## Computed density of states near the Fermi level, maximum atomic spin moment and substitution energy for point defects in crystals that contain tellurium

Below are 6 point defects in crystals that contain tellurium with their density of states near the Fermi level, maximum atomic spin moment and substitution energy. All values were calculated with PBE in the unnamed code.

| crystal | crystal structure | defect | DOS within 0.4 eV of the Fermi level (states/eV per atom) | max. spin moment of an atom (μB) | substitution energy (eV) |
|---|---|---|---|---|---|
| Mn3PdTe4 | C2/m | Li-doped, cell of 32 atoms | 0.50 | 3.9 | -1.40 |
| MnPTe3 | – | Be-doped, sheet, cell of 30 atoms | 0.53 | 3.7 | -1.27 |
| Fe2TeO6 | P4_2/mnm | Se-doped, cell of 36 atoms | 0.48 | 3.5 | 1.80 |
| CdSnTe3 | R3m | V-doped, cell of 35 atoms | 0.60 | 1.6 | -0.21 |
| NaSc2AgTe2Se2 | P4/mmm | Ni-doped, cell of 32 atoms | 0.31 | 0.8 | 0.15 |
| MgTiSnTe4 | – | Au-doped, sheet, cell of 28 atoms | 0.55 | 0.3 | 0.66 |

- On the whole, crystals with a larger maximum atomic spin moment have a lower substitution energy, though not without exceptions.
- Se-doped Fe2TeO6 goes against this: its maximum atomic spin moment is larger than that of Ni-doped NaSc2AgTe2Se2 (3.5 μB against 0.8 μB), yet its substitution energy is higher (1.80 eV against 0.15 eV).
- Of all the crystals here, Li-doped Mn3PdTe4 has the largest maximum atomic spin moment (3.9 μB) and Au-doped MgTiSnTe4 the smallest (0.3 μB).

All defects here are neutral, with energies given for exchange of atoms with the pure elements.